Change in volume per atom, maximum gap near the Fermi level and distance to the site's neighbours for a set of point defects in crystals that contain nitrogen

For this exercise we computed the change in volume per atom, maximum gap near the Fermi level and distance to the site's neighbours of 12 point defects in crystals that contain nitrogen with PBEsol, using the unnamed code, and collected the results in the following table.

\begin{tabular}{lrrrrr}
\hline
crystal & crystal structure & defect & change in volume (\%) & max. gap near the Fermi level (eV) & mean distance to neighbours (Å) \\
\hline
YN & rock salt & 12.5\% Sr & 2.672 & 0.24 & 2.533 \\
Hf3N4 & I-43d & Ca-doped, cell of 28 atoms & 1.178 & 1.24 & 2.406 \\
Y2ScGaN4 & R3m & Pb-doped, cell of 32 atoms & 2.287 & 0.51 & 2.316 \\
AlGa7N8 & Cm & P-doped, cell of 48 atoms & 2.633 & 1.88 & 2.213 \\
ZnGeN2 & Pna2\_1 & F-doped, cell of 32 atoms & 1.018 & 1.93 & 2.212 \\
HfGe2N4 & Cc & O-doped, cell of 28 atoms & 2.242 & 0.85 & 2.065 \\
Ge2N2O & Cmc2\_1 & In-doped, cell of 40 atoms & 2.445 & 2.43 & 2.065 \\
GaN & wurtzite & 4.17\% O, +2\% biaxial strain in the (0001) plane & 0.481 & 1.51 & 2.047 \\
Si3N4 & P6\_3/m & 4.17\% Nb & 1.664 & 2.13 & 1.972 \\
Ge3N4 & P6\_3/m & 12.5\% O & 3.235 & 0.98 & 1.906 \\
CuBC4N4 & P-43m & P-doped, cell of 40 atoms & 2.632 & 2.76 & 1.544 \\
MgCN2 & P6\_3/mmc & 5.56\% B & 0.127 & 3.45 & 1.331 \\
\hline
\end{tabular}

There is a general tendency in the table for the maximum gap near the Fermi level to decrease as the distance to the site's neighbours increases. Not every pair follows the trend. Compare F-doped ZnGeN2 and Ge3N4 with 12.5% O: the distance to the site's neighbours is 2.212 Å for F-doped ZnGeN2 and 1.906 Å for Ge3N4 with 12.5% O, while the maximum gap near the Fermi level is 1.93 eV and 0.98 eV, so here the maximum gap near the Fermi level is larger for the crystal whose distance to the site's neighbours is larger. Likewise, the maximum gap near the Fermi level of P-doped AlGa7N8, 1.88 eV, is larger than that of O-doped HfGe2N4, 0.85 eV, even though the distance to the site's neighbours of P-doped AlGa7N8 is larger (2.213 Å versus 2.065 Å). Of all the crystals here, YN with 12.5% Sr has the largest distance to the site's neighbours (2.533 Å), while MgCN2 with 5.56% B has the smallest (1.331 Å).